For this report I calculated the distance to the site's neighbours and change in volume per atom of 9 sulfur-doped crystals, using PET-MAD-S 1.6 in UPET, and the results are gathered in the table below.

| crystal | crystal structure | defect | mean distance to neighbours (Å) | change in volume (%) |
|---|---|---|---|---|
| Y2PCl3 | P4/mmm | S-doped, cell of 24 atoms | 2.8278 | -0.541 |
| Ge | P6_3/mmc | S-doped, cell of 32 atoms | 2.5720 | 1.310 |
| CdSe | zinc blende | S-doped, cell of 32 atoms | 2.5657 | -0.827 |
| TaNbP2 | Cm | S-doped, cell of 24 atoms | 2.5384 | -0.221 |
| Cs3Sb2Cl9 | P321 | S-doped, cell of 28 atoms | 2.5327 | -2.428 |
| TaC | rock salt | S-doped, cell of 54 atoms | 2.4785 | 1.911 |
| ZrN | rock salt | S-doped, cell of 32 atoms | 2.4707 | 2.926 |
| Zr2HfTiN4 | P2/m | S-doped, cell of 32 atoms | 2.4305 | 3.099 |
| TiN | I4/mmm | S-doped, +0.75% biaxial strain in the (001) plane, cell of 32 atoms | 2.3095 | 1.570 |

The change in volume per atom is largest for S-doped Zr2HfTiN4, at 3.099 %, and smallest for S-doped Cs3Sb2Cl9, at -2.428 %. On the whole, crystals with a larger change in volume per atom have a smaller distance to the site's neighbours, although the pattern is not perfect. S-doped Ge goes against this. Its change in volume per atom is larger than that of S-doped Cs3Sb2Cl9 (1.310 % against -2.428 %), yet its distance to the site's neighbours is larger (2.5720 Å against 2.5327 Å).